The following table holds calculated values of the ionisation energy, electron affinity and band gap for 10 films with (100) faces. The calculations were done with MS2 in VASP. All structures used here had first been relaxed with PBE.

\begin{tabular}{lrrrrr}
\hline
crystal & crystal structure & film & ionisation energy (eV) & electron affinity (eV) & band gap (eV) \\
\hline
SiO2(100) & rutile & 4.2 Å & 9.14 & 4.122 & 5.020 \\
Al2O3(100) & C2/m & 17.4 Å & 7.00 & 2.374 & 4.628 \\
NaTaO3(100) & Cmcm & 7.2 Å & 7.58 & 3.391 & 4.194 \\
YTaO4(100) & I-4m2 & 8.0 Å & 6.69 & 2.972 & 3.716 \\
ZrTiO4(100) & I-4m2 & 5.9 Å & 6.77 & 3.876 & 2.891 \\
Si4GeSn(100) & Imm2 & 4.0 Å, H-capped & 5.05 & 3.088 & 1.967 \\
LiAg3Cl4(100) & C2/m & 19.1 Å & 6.11 & 4.251 & 1.860 \\
GeSnO4(100) & P-42\_1m & 9.3 Å & 8.25 & 6.450 & 1.800 \\
ZnSnO3(100) & C2/m & 10.4 Å & 6.89 & 5.150 & 1.745 \\
SnO2(100) & rutile & 12.1 Å & 8.27 & 6.634 & 1.637 \\
\hline
\end{tabular}

A tendency can be seen for the electron affinity to be smaller where the band gap is larger. An exception is seen with SiO2(100) and YTaO4(100): SiO2(100) has the larger band gap (5.020 eV against 3.716 eV), yet its electron affinity (4.122 eV) is larger than that of YTaO4(100) (2.972 eV). The largest electron affinity in the table is found for SnO2(100) (6.634 eV), and the smallest for Al2O3(100) (2.374 eV).